# Values of maximum atomic spin moment and density of states near the Fermi level for crystals that contain iron

For 10 crystals that contain iron, the table gives the maximum atomic spin moment and density of states near the Fermi level, all calculated in VASP at the revTPSS level. All geometries were relaxed with r2SCAN first, and the values here were calculated on those.

| crystal | structure | max. spin moment of an atom (μB) | DOS within 0.2 eV of the Fermi level (states/eV per atom) |
|---|---|---|---|
| Fe2NiPt | Pmmm | 2.8 | 0.64 |
| Fe3Co3Pt2 | P-4m2 | 2.9 | 0.86 |
| Sc2FeRuO6 | R3 | 3.7 | 0.45 |
| Fe3Ni3Pt2 | P-4m2 | 2.9 | 0.89 |
| MnFe2PdPt2 | P4/mmm | 3.7 | 0.65 |
| Fe3Pd3Pt2 | P-4m2 | 3.1 | 0.82 |
| Fe2CoNi3Pt2 | Pmmm | 3.0 | 0.57 |
| Fe3Co2Pd | P-3m1 | 2.9 | 1.07 |
| Fe3Co2Ni | P-3m1 | 2.8 | 1.21 |
| FeRuBi2O6 | R3 | 3.8 | 0.57 |

In most cases, the crystals with a higher density of states near the Fermi level show a smaller maximum atomic spin moment. Fe3Co3Pt2 and Fe2NiPt go against the trend. With 0.86 states/eV per atom against 0.64 states/eV per atom, Fe3Co3Pt2 has the higher density of states near the Fermi level, yet its maximum atomic spin moment of 2.9 μB is larger than the 2.8 μB of Fe2NiPt. The same happens with MnFe2PdPt2 and Fe2CoNi3Pt2: MnFe2PdPt2 has the higher density of states near the Fermi level, 0.65 states/eV per atom versus 0.57 states/eV per atom, while its maximum atomic spin moment is larger, 3.7 μB versus 3.0 μB.